For 6 sheets that contain iodine, the table gives the maximum atomic spin moment and band gap obtained from PBE calculations in GPAW 26.7.0. All calculations start from structures previously relaxed with PBEsol.

| crystal | max. spin moment of an atom (μB) | band gap (eV) |
|---|---|---|
| FeICl | 3.33 | 0.000 |
| NiI2O8 | 1.49 | 0.969 |
| CrI3 | 2.78 | 1.360 |
| CoICl | 2.15 | 0.000 |
| CoPd5I2 | 2.28 | 0.000 |
| MnICl | 4.28 | 0.965 |

Between the maximum atomic spin moment and the band gap, no clear relation can be seen in these results.